This table holds calculated values of the mean nearest-neighbour distance, formation energy and density for 19 crystals that contain hafnium. The calculations were done in GPAW at the LDA level. We should keep in mind that the mean atomic mass comes from the formula alone, not from the calculations.

\begin{tabular}{lrrrrr}
\hline
crystal & structure & mean nearest-neighbour distance (Å) & formation energy (eV/atom) & density (g/cm³) & mean atomic mass (u) \\
\hline
HfPt2Sn & Heusler & 2.8232 & -0.7555 & 16.5 & 171.84 \\
HfInRh2 & Heusler & 2.7526 & -0.7854 & 12.9 & 124.78 \\
HfTi3Si4 & Pmmm & 2.6028 & -0.5820 & 6.2 & 54.30 \\
HfNiSn & half-Heusler & 2.5877 & -0.7331 & 11.1 & 118.63 \\
HfTaSi4 & F222 & 2.5602 & -0.5778 & 8.9 & 78.63 \\
Hf2Co4SiGe & P4/mmm & 2.4701 & -0.4437 & 11.5 & 86.68 \\
ZrHfS6 & Pm & 2.3250 & -1.4180 & 5.0 & 57.76 \\
HfBeSi & P6\_3/mmc & 2.3237 & -0.7080 & 8.8 & 71.86 \\
Zr2HfN3 & I4/mmm & 2.2311 & -2.1895 & 9.8 & 67.16 \\
HfTa2C3 & Immm & 2.2166 & -0.8303 & 14.4 & 96.07 \\
Ba4HfSnO8 & C2/m & 2.2123 & -3.0918 & 7.3 & 69.61 \\
HfSnPb2O6 & P4/mmm & 2.1828 & -2.2436 & 10.1 & 80.76 \\
HfTiN2 & C2/m & 2.1277 & -2.1203 & 10.3 & 63.59 \\
HfO2 & CdI2 type & 2.0777 & -3.5806 & 8.7 & 70.16 \\
Hf3TiO8 & Pmm2 & 2.0021 & -3.6913 & 8.4 & 59.28 \\
Hf3TiO8 & P-43m & 1.9773 & -3.7556 & 9.5 & 59.28 \\
HfGe2SnO8 & Cmm2 & 1.9181 & -2.4241 & 7.5 & 47.54 \\
HfSiGe2O8 & Cmm2 & 1.8432 & -2.6366 & 6.9 & 39.99 \\
ZrHfSiGeO8 & I-4m2 & 1.7570 & -3.2121 & 6.3 & 41.54 \\
\hline
\end{tabular}

- There is a general tendency for the mean nearest-neighbour distance to be larger in crystals whose formation energy is higher.
- Not every pair follows this. Although Hf2Co4SiGe has a higher formation energy than HfPt2Sn (−0.4437 eV/atom against −0.7555 eV/atom), its mean nearest-neighbour distance is smaller (2.4701 Å against 2.8232 Å).
- HfPt2Sn has the largest mean nearest-neighbour distance of the table, 2.8232 Å. At the other end is ZrHfSiGeO8, with 1.7570 Å.